Calculated maximum atomic spin moment and density of states near the Fermi level of point defects in crystals that contain chromium

Calculated with PBE in Quantum ESPRESSO, the maximum atomic spin moment and density of states near the Fermi level of 10 point defects in crystals that contain chromium are summarized in the following table.

| crystal | crystal structure | defect | max. spin moment of an atom (μB) | DOS within 0.4 eV of the Fermi level (states/eV per atom) |
|---|---|---|---|---|
| CrSi2 | I4/mmm | Cr-on-Si antisite, cell of 27 atoms | 1.975 | 0.33 |
| YCrO4 | I4_1/a | Ca-doped, cell of 24 atoms | 0.607 | 0.33 |
| CrO2 | P4_2/mnm | Cr vacancy, cell of 23 atoms | 1.494 | 0.37 |
| ZrTiCrN3 | P3m1 | Ti-on-Zr antisite, cell of 24 atoms | 2.058 | 0.42 |
| CrTeC | Pmn2_1 | 25% N | 2.232 | 0.43 |
| Cr5Te8 | P-3m1 | 10% V | 3.069 | 0.45 |
| TaCrMoC3 | P3m1 | 25% V, +1% biaxial strain in the (0001) plane | 1.568 | 0.52 |
| BaCr2As2 | I4/mmm | Sr-doped, cell of 25 atoms | 2.430 | 0.64 |
| CrFeTe2 | P3m1 | 16.7% In | 3.337 | 0.74 |
| NbCr2 | cubic Laves | Cr-on-Nb antisite, cell of 24 atoms | 2.165 | 1.06 |

Crystals with a higher density of states near the Fermi level tend to have a larger maximum atomic spin moment as well. Exceptions do occur. The Cr-on-Nb antisite in NbCr2 has a higher density of states near the Fermi level than Cr5Te8 with 10% V (1.06 states/eV per atom against 0.45 states/eV per atom), yet its maximum atomic spin moment is smaller (2.165 μB against 3.069 μB). Nor does the tendency hold for TaCrMoC3 with 25% V and the Ti-on-Zr antisite in ZrTiCrN3. Here the density of states near the Fermi level of TaCrMoC3 with 25% V, 0.52 states/eV per atom, is higher than the 0.42 states/eV per atom of the Ti-on-Zr antisite in ZrTiCrN3, but the corresponding maximum atomic spin moment values are 1.568 μB and 2.058 μB, so the maximum atomic spin moment of TaCrMoC3 with 25% V is smaller.